Calculations with PET-MAD-S 1.6 in UPET 0.3.1 provided the maximum zone-centre phonon frequency without LO shift, volume per atom and minimum optical phonon frequency of 16 crystals of space group Pmmm that contain germanium, which are listed in the table below.

```
crystal      max. phonon at Γ, no LO shift (cm⁻¹)  volume per atom (Å³)  min. optical phonon at Γ (cm⁻¹)
TaNbSiGe                                   345.24                16.405                           -90.02
Ti3VSi2Ge2                                 393.32                14.736                           -40.17
ZrTaGe2                                    295.18                17.862                           -78.38
Ti2SiGe                                    376.23                15.164                            98.55
Zr3GeO8                                    845.43                12.043                            61.47
TiVGe2                                     357.01                15.090                           -37.00
Ge3SnTe2Se2                                158.10                25.937                          -124.11
Ge4Se3S                                    185.28                21.802                          -148.64
HfTi3Ge4                                   303.75                16.538                           -54.31
W3GeO8                                     817.49                10.688                            60.48
ZrTi3Si2Ge2                                344.03                16.083                           -52.56
HfNbSiGe                                   341.92                17.252                          -133.33
CdGeB4                                     743.82                10.853                          -106.35
Ge3SnS4                                    227.59                21.163                          -157.27
ZrTiSiGe                                   362.29                17.008                          -108.37
Ti6Nb2Si7Ge                                400.34                14.971                           -76.58
```

For most pairs of crystals, the one with the higher maximum zone-centre phonon frequency without LO shift has the smaller volume per atom. One counterexample is ZrTiSiGe, whose maximum zone-centre phonon frequency without LO shift of 362.29 cm⁻¹ is higher than that of ZrTi3Si2Ge2 (344.03 cm⁻¹). Its volume per atom of 17.008 Å³ is nevertheless larger than the 16.083 Å³ found for ZrTi3Si2Ge2. Among these crystals, Ge3SnTe2Se2 has the largest volume per atom, at 25.937 Å³, and W3GeO8 the smallest, at 10.688 Å³. Imaginary phonon frequencies are listed in the table as negative values. Any such entry indicates that the structure, as given, is not stable.